The following table gives maximum atomic spin moment and maximum gap near the Fermi level for 11 point defects in crystals that contain aluminium. The values were obtained from PBE calculations performed with CP2K 2026.2. The structures used here are those obtained from an earlier relaxation with PBEsol.

```
crystal     crystal structure                                            defect  max. spin moment of an atom (μB)  max. gap near the Fermi level (eV)
AlIn3As4                P-43m                        Ti-doped, cell of 32 atoms                              0.96                               0.575
TaAlO4                   P2/c                      Ta vacancy, cell of 23 atoms                              0.89                               2.869
YAl4GaN6                   Cm                  N interstitial, cell of 37 atoms                              0.61                               0.948
AlGa3O6                    R3        Ga vacancy (site 2 of 3), cell of 39 atoms                              0.50                               3.005
ScAl2GaN4                P3m1                        Zn-doped, cell of 32 atoms                              0.40                               2.651
Al2GaN3                  P3m1                        Hg-doped, cell of 48 atoms                              0.30                               2.230
ScAlBi2O6                 R-3                        Pb-doped, cell of 40 atoms                              0.26                               2.051
AlGaCl6                     –                 Pb-doped, sheet, cell of 32 atoms                              0.21                               2.612
MgZnAl4O8               F-43m               Zn-on-Al antisite, cell of 28 atoms                              0.15                               3.618
Al2GaInO6                  R3                        Zn-doped, cell of 40 atoms                              0.11                               2.861
AlGa5As3P3                 Cm  Al-on-P antisite (site 3 of 3), cell of 36 atoms                              0.00                               0.883
```

Comparing maximum atomic spin moment with maximum gap near the Fermi level across the table reveals no clear trend. The maximum atomic spin moment ranges from 0.00 μB for the Al-on-P antisite in AlGa5As3P3 to 0.96 μB for Ti-doped AlIn3As4.